The table below lists the band gap, formation energy and volume per atom of 10 crystals of space group R-3c, as calculated with PBE in the unnamed code.

| crystal | band gap (eV) | formation energy (eV/atom) | volume per atom (Å³) |
|---|---|---|---|
| ScBiO3 | 2.010 | -2.263 | 13.42 |
| LuAl7Au3 | 0.000 | -0.495 | 18.00 |
| YGaO3 | 3.761 | -2.622 | 11.33 |
| Zr3O | 0.000 | -1.394 | 18.06 |
| ScAlO3 | 3.958 | -3.148 | 9.70 |
| Ti2O3 | 0.000 | -2.887 | 10.52 |
| ScBO3 | 4.169 | -3.011 | 10.25 |
| LuScO3 | 3.080 | -3.287 | 13.68 |
| ScInO3 | 1.919 | -2.398 | 12.68 |
| ScGaO3 | 3.134 | -2.561 | 11.92 |

The data indicate that volume per atom and band gap tend to move in opposite directions. A larger volume per atom is mostly accompanied by a smaller band gap. This does not hold for LuScO3 and Ti2O3. The volume per atom is 13.68 Å³ for LuScO3 and 10.52 Å³ for Ti2O3, whereas the band gap is 3.080 eV for LuScO3 and 0.000 eV for Ti2O3, so that the band gap of LuScO3 is larger. At 18.06 Å³, the volume per atom of Zr3O is the largest in this set. That of ScAlO3, at 9.70 Å³, is the smallest. Substituting one element by its heavier group neighbours does not change the volume per atom monotonically (ScBO3 10.25 Å³, ScAlO3 9.70 Å³, ScGaO3 11.92 Å³, ScInO3 12.68 Å³).